**Data on crystals of three elements: band gap, effective electron mass and effective hole mass**

For 13 crystals of three elements, the band gap, effective electron mass and effective hole mass given here were obtained from r2SCAN calculations carried out with GPAW 26.7.0. Before these calculations, all structures were relaxed with PBEsol. Unlike the other columns, the mean atomic mass is derived from the formula rather than calculated.

```
crystal   structure  band gap (eV)  electron mass (mₑ)  mean atomic mass (u)  hole mass (mₑ)
LiAlO2     P4_12_12            5.5                0.48                 16.48           2.566
InAlN2         P3m1            1.4                0.17                 42.45           0.488
CaTa2O6    P4_2/mnm            3.1                2.12                 55.33           2.460
AlInO3          R3c            3.1                0.31                 37.96           2.763
Na8Se3S       Pm-3m            2.8                0.27                 37.74           0.921
Cs2HgSe2       Pbam            2.3                0.48                124.87           2.887
Y3TaO7       C222_1            4.0                1.18                 50.88           1.894
AgPN2         I-42d            2.4                0.44                 41.71           1.302
GaInN2          R3m            0.6                0.08                 53.14           0.202
Cd4SeS3        P3m1            1.2                0.14                 78.10           0.381
Ga5In3N8         Pm            1.2                0.13                 50.32           0.346
SrZn2P2       P-3m1            1.1                0.33                 56.07           0.239
CuAg3I4       P-43m            1.6                0.19                111.84           0.492
```

Of all the crystals in the table, CaTa2O6 shows the largest effective electron mass (2.12 mₑ) and GaInN2 the smallest (0.08 mₑ). In general, a larger band gap goes along with a larger effective electron mass in this set. This is not without exceptions. AlInO3, whose band gap of 3.1 eV is larger than that of Cs2HgSe2 (2.3 eV), has an effective electron mass of 0.31 mₑ, which is smaller than the 0.48 mₑ of Cs2HgSe2. The 4 crystals that contain oxygen have a mean effective electron mass of 1.02 mₑ, while the remaining ones average 0.25 mₑ.